## Mean nearest-neighbour distance, minimum optical phonon frequency and maximum zone-centre phonon frequency without LO shift of crystals of four elements

I ran 10 crystals of four elements through the unnamed code at the HSE06 level. The table gives their mean nearest-neighbour distance, minimum optical phonon frequency and maximum zone-centre phonon frequency without LO shift. The mean atomic mass only depends on the formula. It isn't one of the calculated values.

\begin{tabular}{lrrrrr}
\hline
crystal & structure & mean nearest-neighbour distance (Å) & mean atomic mass (u) & min. optical phonon at Γ (cm⁻¹) & max. phonon at Γ, no LO shift (cm⁻¹) \\
\hline
BaTi2PbO6 & Pmm2 & 2.01 & 54 & -66.30 & 806.7 \\
BaCaTi2O6 & Pmm2 & 2.01 & 37 & -48.26 & 822.4 \\
AlGa4InN6 & Cmmm & 2.07 & 42 & 128.68 & 707.2 \\
Ba2NbGaO6 & P4/mmm & 2.13 & 53 & -109.55 & 707.1 \\
Ba2HfTiO6 & P4/mmm & 2.17 & 60 & -304.41 & 718.3 \\
GdBi2ClO4 & P4/mmm & 2.39 & 84 & 55.96 & 549.8 \\
AlGaInSb3 & Cm & 2.69 & 96 & 52.30 & 313.4 \\
LiScRhSb & F-43m & 2.76 & 69 & 159.51 & 379.9 \\
LiLuRhSb & F-43m & 2.83 & 102 & 143.18 & 348.4 \\
LiYRhSb & F-43m & 2.85 & 80 & 133.81 & 342.2 \\
\hline
\end{tabular}

If you sort by mean nearest-neighbour distance, the maximum zone-centre phonon frequency without LO shift mostly drops as you go. A larger mean nearest-neighbour distance tends to mean a lower maximum zone-centre phonon frequency without LO shift. Compare LiLuRhSb with AlGaInSb3. LiLuRhSb has a larger mean nearest-neighbour distance (2.83 Å against 2.69 Å). Its maximum zone-centre phonon frequency without LO shift, though, is higher: 348.4 cm⁻¹ against 313.4 cm⁻¹.

The mean maximum zone-centre phonon frequency without LO shift is 346.0 cm⁻¹ for the 4 crystals that contain antimony. For all others it is 718.6 cm⁻¹. The maximum zone-centre phonon frequency without LO shift ranges from 313.4 cm⁻¹ for AlGaInSb3 to 822.4 cm⁻¹ for BaCaTi2O6.

If a phonon frequency in the table is negative, read it as imaginary. That tells us the structure is unstable in this form.